# Calculated formation energies for crystals of space group P3m1 that contain carbon

For this comparison I took 14 crystals of space group P3m1 that contain carbon and calculated their formation energies with PBEsol, using Quantum ESPRESSO 7.5. No calculation lies behind the mean atomic mass. The formula fixes it.

```
crystal	formation energy (eV/atom)	mean atomic mass (u)
Hf3Ti2W3C4	-0.23	102.6
HfSiGeC	-0.10	72.8
HfNb2CN2	-1.23	67.4
NbSi2Ge2C	0.21	51.1
ZrSiGeC	-0.11	51.0
Si5Ge3PbC3	0.14	50.1
MoGeC2	0.51	48.2
HfTi5CN5	-1.78	41.7
TiSiGeC	-0.01	40.1
ZrTi2CN2	-1.58	37.8
Ti5NbAl2C4	-0.82	36.2
Al2Ga2SiCO2	-0.59	33.2
Si3SnC4	0.11	31.4
Si3C13	0.27	15.0
```

If I sort the table by formation energy, MoGeC2 comes out on top at 0.51 eV/atom and HfTi5CN5 at the bottom at −1.78 eV/atom. In this table I find no clear connection between the mean atomic mass and the formation energy. If I separate the 3 crystals that contain nitrogen from the others, their mean formation energy comes to −1.53 eV/atom, compared with −0.06 eV/atom.